Films with (010) faces: calculated surface energy and mean nearest-neighbour distance

The table below lists the surface energy and mean nearest-neighbour distance of 7 films with (010) faces. All values were calculated with rigid-ion Morse in LAMMPS 22 Jul 2025.

| crystal | crystal structure | film | surface energy (J/m²) | mean nearest-neighbour distance (Å) |
|---|---|---|---|---|
| Si3GeO8(010) | Immm | 9.0 Å | 1.96 | 1.7338 |
| Zn2SiO4(010) | Pbam | 9.4 Å | 1.62 | 1.8348 |
| TiGeO4(010) | Cmmm | 13.0 Å | 1.71 | 1.8652 |
| MgZnO2(010) | Pmc2_1 | 5.7 Å | 1.22 | 1.9103 |
| MgZn2O3(010) | Imm2 | 14.7 Å | 1.28 | 1.9443 |
| Mg2SnO4(010) | Pbam | 14.7 Å | 1.22 | 1.9868 |
| Sr3Ca2O5(010) | C2/m | 7.0 Å | 1.16 | 2.4064 |

Looking down the table, one sees that the surface energy mostly runs opposite to the mean nearest-neighbour distance: crystals with a larger mean nearest-neighbour distance usually have a lower surface energy. TiGeO4(010) is an exception to this trend: its mean nearest-neighbour distance is larger than that of Zn2SiO4(010) (1.8652 Å against 1.8348 Å), yet its surface energy is higher (1.71 J/m² against 1.62 J/m²). Averaged over the 3 crystals that contain magnesium, the surface energy is 1.24 J/m². For the others, the mean is 1.61 J/m². The highest surface energy in the table belongs to Si3GeO8(010), with 1.96 J/m², and the lowest surface energy to Sr3Ca2O5(010), with 1.16 J/m².